**Data brief: distance to the site's neighbours, maximum gap near the Fermi level and change in volume per atom of tin-doped crystals**

Each row is one of 12 tin-doped crystals. The columns give distance to the site's neighbours, maximum gap near the Fermi level and change in volume per atom. Every value was calculated with LDA, using VASP 6.6.1.

| crystal | crystal structure | defect | mean distance to neighbours (Å) | max. gap near the Fermi level (eV) | change in volume (%) |
|---|---|---|---|---|---|
| AlSb | wurtzite | Sn-doped, +2.25% biaxial strain in the (0001) plane, cell of 36 atoms | 2.644 | 0.5 | 0.0 |
| GaIn2P3 | P3m1 | Sn-doped, cell of 24 atoms | 2.516 | 0.6 | 0.7 |
| Al3GaSb4 | P-4m2 | Sn-doped, cell of 32 atoms | 2.617 | 0.6 | 0.0 |
| Al2AsP | P3m1 | Sn-doped, cell of 32 atoms | 2.583 | 0.8 | 2.2 |
| In2O3 | R-3c | Sn-doped, cell of 40 atoms | 2.103 | 1.1 | 0.6 |
| AlAs | zinc blende | Sn-doped, cell of 54 atoms | 2.605 | 1.2 | 0.7 |
| GeO2 | P4_2/mnm | Sn-doped, cell of 48 atoms | 2.014 | 1.5 | 1.7 |
| Ta2O5 | Cmmm | Sn-doped, cell of 28 atoms | 2.040 | 2.3 | 1.1 |
| NbBO4 | I4_1/amd | Sn-doped, cell of 36 atoms | 2.109 | 2.9 | 1.2 |
| LiAsO3 | R-3 | Sn-doped, cell of 40 atoms | 2.039 | 3.5 | 2.7 |
| LaYTa2O8 | P2 | Sn-doped, cell of 24 atoms | 2.089 | 4.0 | 0.6 |
| SiO2 | rutile | Sn-doped, cell of 24 atoms | 1.972 | 4.5 | 6.7 |

The trend is negative. A larger change in volume per atom usually comes with a smaller distance to the site's neighbours. The trend fails for Sn-doped Al2AsP and Sn-doped LaYTa2O8. By change in volume per atom, Sn-doped Al2AsP is ahead: 2.2 % against 0.6 %. By distance to the site's neighbours, the result is larger for Sn-doped Al2AsP: 2.583 Å against 2.089 Å.